**Data set: transverse speed of sound, elastic constant C44, bulk modulus and effective hole mass of crystals that contain oxygen**

This table lists the transverse speed of sound, elastic constant C44, bulk modulus and effective hole mass of 11 crystals that contain oxygen. We calculate all values with PBEsol in the unnamed code.

| crystal | transverse speed of sound (km/s) | C44 (GPa) | bulk modulus (GPa) | hole mass (mₑ) |
|---|---|---|---|---|
| CaInAsO (P6_3mc) | 2.484 | 27 | 59.76 | 0.20 |
| Cu2O (Pn-3m) | 0.939 | 4 | 130.93 | 0.33 |
| ScAlO3 (cubic perovskite) | 5.711 | 130 | 214.12 | 0.63 |
| Ba3Ga2O6 (I4/mmm) | 2.739 | 45 | 107.35 | 1.15 |
| Sc2GaInO6 (P-6m2) | 3.545 | 77 | 178.10 | 1.18 |
| GeO2 (rutile) | 4.637 | 142 | 229.31 | 1.27 |
| Ba3Lu2O6 (I4/mmm) | 2.360 | 39 | 97.04 | 1.70 |
| WO3 (P6/mmm) | 4.272 | 60 | 186.06 | 1.84 |
| ScZnInO4 (R3m) | 3.131 | 52 | 155.81 | 1.90 |
| Mg4SiGeO8 (F-43m) | 5.212 | 119 | 173.70 | 2.12 |
| La2MnCdO6 (R-3) | 2.225 | 24 | 145.71 | 2.81 |

The effective hole mass and the bulk modulus show no clear relation in this table. At 2.81 mₑ, the effective hole mass of La2MnCdO6 is the largest in the table. CaInAsO sits at the other end with 0.20 mₑ.